**Band gap, mean nearest-neighbour distance and surface energy of films with (110) faces**

Each row of the table is one of 6 films with (110) faces, and the columns give the band gap, mean nearest-neighbour distance and surface energy. These values were obtained by calculation with PBE+D3 in CP2K.

```
crystal,crystal structure,film,band gap (eV),mean nearest-neighbour distance (Å),surface energy (J/m²)
Cd2As2O7(110),C2/m,16.7 Å,1.69,1.8148,0.6
CdO(110),rock salt,11.7 Å,0.00,2.3295,1.5
ZnCl2(110),I-42d,5.8 Å,4.17,2.2616,0.3
BaTe(110),rock salt,10.0 Å,1.63,3.3819,0.6
LuSe(110),rock salt,8.0 Å,0.00,2.7899,1.1
GaCuSe2(110),I-42d,4.0 Å,1.67,2.3725,0.5
```

There is a tendency here, though not a strict law. A higher surface energy generally goes with a smaller band gap. The trend breaks for Cd2As2O7(110) and GaCuSe2(110): Cd2As2O7(110) has a higher surface energy (0.6 J/m², against 0.5 J/m² for GaCuSe2(110)), but the band gap of Cd2As2O7(110) is larger, at 1.69 eV against 1.67 eV.